**Crystals that contain tungsten: effective electron mass and minimum direct gap**

This record gives calculated effective electron mass and minimum direct gap for 9 crystals that contain tungsten. The calculations were run in tblite with GFN1-xTB. All calculations used structures previously relaxed at the PBE+D3(BJ) level.

| crystal | electron mass (mₑ) | minimum direct gap (eV) |
|---|---|---|
| WMo3S8 (P-6m2) | 0.891 | 1.02 |
| WMoSeS3 (Cm) | 0.789 | 1.56 |
| W2MoSeS5 (Cm) | 0.972 | 2.10 |
| WMo3S8 (Imm2) | 0.844 | 1.52 |
| W3MoSe5S3 (P3m1) | 1.011 | 1.17 |
| WMoSe3S (Pmn2_1) | 0.823 | 0.91 |
| W3MoSe4S4 (P3m1) | 0.977 | 1.77 |
| WMo3Se4S4 (Cm) | 0.902 | 1.41 |
| WMo3Se8 (Imm2) | 0.950 | 1.37 |

W2MoSeS5 came out with the largest minimum direct gap, 2.10 eV. At the other end, WMoSe3S gave 0.91 eV. No clear relation between the minimum direct gap and the effective electron mass was found in this table.